Crystals of the CsCl type compared by density, maximum zone-centre phonon frequency without LO shift and lattice parameter a

For a first look at crystals of the CsCl type, the table shows the density, maximum zone-centre phonon frequency without LO shift and lattice parameter a of 9 of them, as calculated with SevenNet-l3i5 in SevenNet 0.13.0.

| crystal | density (g/cm³) | max. phonon at Γ, no LO shift (cm⁻¹) | a (Å) |
|---|---|---|---|
| NiPd | 10.20 | 223.57 | 3.00 |
| MgAu | 10.15 | 190.32 | 3.31 |
| SrTl | 6.96 | 69.66 | 4.11 |
| AlCo | 6.13 | 298.51 | 2.85 |
| NiMo | 9.50 | 166.19 | 3.00 |
| ZnAu | 13.38 | 125.17 | 3.19 |
| MnHg | 11.45 | 79.75 | 3.33 |
| TiPt | 12.55 | 50.93 | 3.18 |
| MnAl | 5.31 | 305.14 | 2.95 |

The maximum zone-centre phonon frequency without LO shift runs from 50.93 cm⁻¹ for TiPt up to 305.14 cm⁻¹ for MnAl. The lattice parameter a and the maximum zone-centre phonon frequency without LO shift tend to move in opposite directions: where the lattice parameter a is larger, the maximum zone-centre phonon frequency without LO shift is mostly lower.

The trend is not followed by MgAu and TiPt. The lattice parameter a of MgAu is larger (3.31 Å, against 3.18 Å for TiPt), while the maximum zone-centre phonon frequency without LO shift of MgAu, at 190.32 cm⁻¹, is higher than the 50.93 cm⁻¹ of TiPt. MgAu and MnHg are close in lattice parameter a, 3.31 Å against 3.33 Å, yet they differ clearly in maximum zone-centre phonon frequency without LO shift, 190.32 cm⁻¹ against 79.75 cm⁻¹.